Calculated density of states at the Fermi level and Fermi velocity of crystals that contain titanium

For 6 crystals that contain titanium, density of states at the Fermi level and Fermi velocity were calculated with PBEsol using FLEUR. The results are given below. The geometries were taken from a previous relaxation with PBE. The mean atomic mass is not a calculated result. It follows from the chemical formula.

| crystal | structure | DOS at the Fermi level (states/eV per atom) | mean atomic mass (u) | mean Fermi velocity (×10⁵ m/s) |
|---|---|---|---|---|
| TiSi2 | Immm | 0.5 | 34.68 | 6.076 |
| TiGe2 | Immm | 0.6 | 64.38 | 5.575 |
| TiNbMo2 | Heusler | 1.2 | 83.17 | 4.777 |
| TiMo | Cmmm | 1.2 | 71.91 | 4.423 |
| TiMo | CsCl type | 1.9 | 71.91 | 4.120 |
| TiMo | R-3m | 1.3 | 71.91 | 4.090 |

A higher Fermi velocity mostly goes with a lower density of states at the Fermi level in this table. Compared with TiMo (R-3m), TiMo (CsCl type) has a higher Fermi velocity (4.120 ×10⁵ m/s against 4.090 ×10⁵ m/s) but a higher density of states at the Fermi level (1.9 states/eV per atom against 1.3 states/eV per atom), contrary to the tendency.